### Summary of formation energy, mean nearest-neighbour distance, lattice parameter c and density in crystals of the WC type

Below are formation energy, mean nearest-neighbour distance, lattice parameter c and density of 8 crystals of the WC type, all computed with PET-OMAD-S using UPET.

```
crystal  formation energy (eV/atom)  mean nearest-neighbour distance (Å)  c (Å)  density (g/cm³)
SnP                            0.10                               2.7898   3.57            5.827
YN                            −1.41                               2.4378   3.02            5.945
NbP                           −1.09                               2.5252   3.35            6.621
MoB                           −0.08                               2.2557   2.97            7.967
NbAs                          −0.74                               2.6118   3.49            8.142
NbN                           −1.35                               2.2172   2.86            8.321
TaAl                          −0.18                               2.8321   4.56           10.313
IrMo                          −0.19                               2.7285   4.43           16.402
```

Of all entries, TaAl has the largest mean nearest-neighbour distance, at 2.8321 Å, and NbN the smallest, at 2.2172 Å. A larger mean nearest-neighbour distance mostly goes with a larger lattice parameter c. Compared with IrMo, SnP has a larger mean nearest-neighbour distance (2.7898 Å, 2.7285 Å) and still a smaller lattice parameter c (3.57 Å, 4.43 Å). The mean nearest-neighbour distance grows steadily down the group (NbN 2.2172 Å, NbP 2.5252 Å, NbAs 2.6118 Å).